### Computed values of formation energy, minimum direct gap, mean nearest-neighbour distance and density for crystals of space group Fm-3m

Listed below are 7 crystals of space group Fm-3m with their formation energy, minimum direct gap, mean nearest-neighbour distance and density, as computed with WC in GPAW. Some of the crystals considered exist only on paper, and calculations of this type do not show whether all of them can be produced.

```
crystal,formation energy (eV/atom),minimum direct gap (eV),mean nearest-neighbour distance (Å),density (g/cm³)
SiF3,-2.56,4.346,1.7704,2.422
GeF3,-2.27,3.907,1.8688,3.334
SnF3,-2.40,3.231,2.0286,3.603
PbF3,-2.09,2.377,2.1220,4.916
BaSrTi2O6,-3.21,1.809,2.1346,5.645
BaSrZr2O6,-3.37,3.230,2.2482,5.838
BaSrHf2O6,-3.40,3.591,2.2425,7.921
```

The mean nearest-neighbour distance ranges from 1.7704 Å for SiF3 to 2.2482 Å for BaSrZr2O6. The mean nearest-neighbour distance and the density tend to increase together across the table. Although BaSrZr2O6 has a larger mean nearest-neighbour distance than BaSrHf2O6 (2.2482 Å and 2.2425 Å), its density of 5.838 g/cm³ is lower than the 7.921 g/cm³ of BaSrHf2O6.